**Table of electron affinity, ionisation energy, band gap and mean nearest-neighbour distance for single layers that contain iodine**

With PBEsol in GPAW, the electron affinity, ionisation energy, band gap and mean nearest-neighbour distance were calculated for 8 single layers that contain iodine, and the table collects the results.

\begin{tabular}{lrrrr}
\hline
crystal & electron affinity (eV) & ionisation energy (eV) & band gap (eV) & mean nearest-neighbour distance (Å) \\
\hline
BiSbI2Br4 & 4.08 & 6.5 & 2.417 & 2.8657 \\
BiSbI6 & 3.93 & 6.2 & 2.292 & 3.0219 \\
ZnI2 & 3.20 & 6.0 & 2.775 & 2.6130 \\
GeI2 & 3.74 & 5.8 & 2.029 & 2.9786 \\
RbI & 1.65 & 5.7 & 4.010 & 3.6021 \\
ZrHfP2ICl & 4.52 & 5.6 & 1.065 & 2.6018 \\
GeSnPI & 4.14 & 5.1 & 1.004 & 2.6271 \\
CuTe2I & 4.17 & 5.1 & 0.957 & 2.5385 \\
\hline
\end{tabular}

A higher ionisation energy mostly goes with a larger band gap. A counterexample is BiSbI6, whose ionisation energy of 6.2 eV is higher than the 5.7 eV of RbI, while its band gap, 2.292 eV, is smaller than the 4.010 eV found for RbI.